Table of distance to the site's neighbours and change in volume per atom for tellurium-doped crystals

The calculations covered 15 tellurium-doped crystals. They were done in the unnamed plane-wave code with r2SCAN. The table records the distance to the site's neighbours and change in volume per atom for each.

| crystal | crystal structure | defect | mean distance to neighbours (Å) | change in volume (%) |
|---|---|---|---|---|
| MgO | rock salt | Te-doped, cell of 54 atoms | 2.3554 | 4.5 |
| AgCSN | Pnnm | Te-doped, cell of 32 atoms | 2.0317 | 3.9 |
| SrCuP | P6_3/mmc | Te-doped, cell of 24 atoms | 2.6245 | 3.4 |
| CuAsS | Pnma | Te-doped, cell of 24 atoms | 2.5492 | 3.3 |
| AlGa2As2P | P3m1 | Te-doped, cell of 24 atoms | 2.6683 | 3.0 |
| Cu3PS4 | Pmn2_1 | Te-doped, cell of 32 atoms | 2.4935 | 2.8 |
| Al5GaAs2P4 | Cm | Te-doped, cell of 36 atoms | 2.8024 | 2.4 |
| In2SbAs | P-4m2 | Te-doped, cell of 32 atoms | 2.9557 | 2.3 |
| MgCdSi2As4 | I-4 | Te-doped, cell of 40 atoms | 2.7487 | 2.0 |
| KCdSb | P4/nmm | Te-doped, cell of 24 atoms | 3.1429 | 1.9 |
| Ge | P6_3/mmc | Te-doped, cell of 72 atoms | 2.7397 | 1.9 |
| Hf3N4 | I-43d | Te-doped, cell of 56 atoms | 2.3967 | 1.0 |
| Ta2O5 | C2/c | Te-doped, cell of 28 atoms | 2.0509 | 0.9 |
| AlInBiP | Pm | Te-doped, cell of 32 atoms | 2.8571 | 0.1 |
| WO3 | P6/mmm | Te-doped, cell of 24 atoms | 1.9047 | −0.8 |

Knowing the change in volume per atom did not help to predict the distance to the site's neighbours here. The two were not clearly related. Of all the crystals, Te-doped KCdSb reached the largest distance to the site's neighbours: 3.1429 Å. Te-doped WO3 had the smallest distance to the site's neighbours: 1.9047 Å.